**Point defects in crystals that contain silver and their calculated maximum shift of a host atom and outward shift of the neighbours**

The table lists the maximum shift of a host atom and outward shift of the neighbours of 11 point defects in crystals that contain silver, as calculated with PBE in VASP.

```
crystal	crystal structure	defect	max. shift of a host atom (Å)	mean outward shift of neighbours (Å)
AlAgS2	I-42d	Ag-on-Al antisite, cell of 32 atoms	0.20	0.185
In2CuAgS4	I-4	Ag-on-Cu antisite, cell of 32 atoms	0.19	0.188
InAgAu3	P3m1	In-on-Au antisite (next to 3 Ag, 6 Au and 2 In), cell of 30 atoms	0.11	0.033
Al2NiAgRu	I4mm	Ni-on-Ru antisite, cell of 25 atoms	0.09	-0.017
Ag5Au3	P-6m2	Ag vacancy (site 2 of 3), cell of 23 atoms	0.04	-0.035
Ag3Sn	Pmmn	Sn-on-Ag antisite (site 1 of 2), cell of 32 atoms	0.10	0.065
Cs5AgSe3	P-62m	Se vacancy, cell of 26 atoms	2.39	-2.373
AlAg	P4/mmm	Ag vacancy (next to 8 Ag and 4 Al), cell of 23 atoms	0.09	-0.032
LiAg2	CdI2 type	Li-on-Ag antisite, cell of 27 atoms	0.03	-0.009
AgBiTeSe	R3m	Te-on-Ag antisite, cell of 28 atoms	0.24	0.151
GaAgSn2O6	R3	Ga-on-Ag antisite, cell of 40 atoms	0.36	-0.357
```

The largest outward shift of the neighbours in the table is found for the Ag-on-Cu antisite in In2CuAgS4 (0.188 Å), the smallest for the Se vacancy in Cs5AgSe3 (-2.373 Å). For these crystals, the maximum shift of a host atom cannot be judged from the outward shift of the neighbours, as no clear trend is seen.